## Crystals of two elements and their calculated volume per atom, Young's modulus and Debye temperature

Below are calculated values of the volume per atom, Young's modulus and Debye temperature for 7 crystals of two elements, obtained with PET-OMat-S in UPET.

```
crystal	structure	volume per atom (Å³)	Young's modulus (GPa)	elastic Debye temperature (K)
Co3Pd	P-6m2	12.1	213.3	421.06
Mo3N2	R3m	11.3	187.8	404.20
NiAg3	P4/mmm	15.9	74.8	220.14
SeS3	Im-3m	18.7	54.4	284.88
CaSi2	P4_332	21.6	41.6	297.59
Sr3As2	Immm	40.8	26.3	166.97
FeSe	wurtzite	21.4	10.5	101.73
```

Across the table, the Young's modulus ranges from 10.5 GPa for FeSe to 213.3 GPa for Co3Pd. There is a general tendency for the Young's modulus to be higher where the Debye temperature is higher. A counterexample is CaSi2, whose Debye temperature (297.59 K) is higher than that of NiAg3 (220.14 K) but whose Young's modulus (41.6 GPa) is lower than the value for NiAg3 (74.8 GPa).